We calculate ionisation energy, electron affinity and minimum direct gap for 10 sheets that contain sulfur with rev-vdW-DF2, running CP2K, and list the results below.

```
crystal	form	ionisation energy (eV)	electron affinity (eV)	minimum direct gap (eV)
SbSBr	single layer	6.500	5.77	0.9
BiSBr	single layer	7.011	5.41	1.9
WTeS	2 layers	5.823	4.83	1.5
WS2	turned 180°, S over S	5.631	3.98	1.9
TiS2	2 layers	6.658	6.26	0.9
ZrHfS4	2 layers	6.595	5.54	1.1
PtS2	parallel, S over a deeper S	5.739	4.85	1.3
HfSeS	single layer	6.002	5.17	1.7
HfS2	4 layers	6.579	5.42	1.9
ZrSeS	single layer	5.980	5.31	1.2
```

We see a general tendency for a larger electron affinity to go with a higher ionisation energy. Compare SbSBr with BiSBr: the electron affinity of SbSBr is larger (5.77 eV against 5.41 eV), and still its ionisation energy is lower, at 6.500 eV against 7.011 eV. Among these crystals, TiS2 shows the largest electron affinity (6.26 eV), while WS2 shows the smallest (3.98 eV).